Results for films that contain phosphorus: band gap and ionisation energy

The 12 films that contain phosphorus in the following table were each treated with LDA in GPAW, and the table shows the calculated band gap and ionisation energy. Before these calculations, all structures were relaxed using PBEsol.

| crystal | crystal structure | film | band gap (eV) | ionisation energy (eV) |
|---|---|---|---|---|
| AlP(11-20) | wurtzite | 17.4 Å | 1.72 | 5.83 |
| In2PN(11-20) | R3m | 3.8 Å | 1.58 | 5.52 |
| Ga2InP3(100) | I-4m2 | 3.9 Å | 1.51 | 5.49 |
| Mg2PCl(11-20) | P-6m2 | 11.2 Å | 1.34 | 5.13 |
| Ga3InSb2AsP(010) | Cm | 4.2 Å | 1.32 | 5.13 |
| GaP(10-10) | wurtzite | 13.3 Å | 1.28 | 5.37 |
| Al2GaP2N(100) | Imm2 | 3.6 Å | 1.19 | 5.57 |
| Ga2AsP(010) | Cm | 11.7 Å | 1.19 | 5.39 |
| Ga3AsP2(11-20) | P3m1 | 7.8 Å | 1.08 | 5.34 |
| RbKZn2P2(11-20) | – | 8 Å, Rb at the surface | 1.08 | 3.50 |
| Ga2SbP(11-20) | P3m1 | 8.1 Å | 1.00 | 5.16 |
| Al2GaP3(010) | Imm2 | 5.8 Å | 0.50 | 5.63 |

The largest band gap here is that of AlP(11-20), 1.72 eV, and the smallest is found for Al2GaP3(010), 0.50 eV. In this table there is no clear relation between the ionisation energy and the band gap. Averaged over the 3 crystals that contain indium, the band gap is 1.47 eV. The remaining crystals average 1.15 eV. A similar ionisation energy does not imply a similar band gap. For Al2GaP2N(100) and Al2GaP3(010) the ionisation energies are 5.57 eV and 5.63 eV, whereas the band gaps are 1.19 eV and 0.50 eV.